## Results for crystals that contain tin: Fermi velocity and volume per atom

The table lists the Fermi velocity and volume per atom of 11 crystals that contain tin, calculated with PBE in GPAW. The mean atomic mass follows directly from the composition and is not a calculated quantity.

| crystal | structure | mean Fermi velocity (×10⁵ m/s) | volume per atom (Å³) | mean atomic mass (u) |
|---|---|---|---|---|
| Li2MgSn | Heusler | 8.0 | 18.7 | 39.22 |
| CdSnN2 | P3m1 | 1.8 | 16.2 | 64.78 |
| MgCuSn | half-Heusler | 9.8 | 20.3 | 68.85 |
| CdSnS2 | P4/mmm | 7.2 | 22.7 | 73.81 |
| CuSn | P4/mmm | 12.0 | 19.1 | 91.13 |
| Sn3C | P3m1 | 5.1 | 24.3 | 92.04 |
| TaGeSnC | P3m1 | 4.3 | 18.7 | 96.08 |
| FeSn2 | P4/mmm | 2.9 | 20.6 | 97.75 |
| Zn2SnPb | Pm | 11.2 | 22.9 | 114.17 |
| SnSb | WC type | 11.5 | 27.6 | 120.23 |
| Hf2GeSn | P3m1 | 4.9 | 26.0 | 137.08 |

Crystals with a higher mean atomic mass tend to have a larger volume per atom as well. The trend does not hold for TaGeSnC compared with CdSnS2. With a mean atomic mass of 96.08 u against 73.81 u, TaGeSnC still has the smaller volume per atom, 18.7 Å³ against 22.7 Å³. A similar mean atomic mass does not imply a similar volume per atom: CuSn has 91.13 u and 19.1 Å³, Sn3C has 92.04 u and 24.3 Å³. In the table, CdSnN2 has the smallest volume per atom, 16.2 Å³, and SnSb the largest, 27.6 Å³.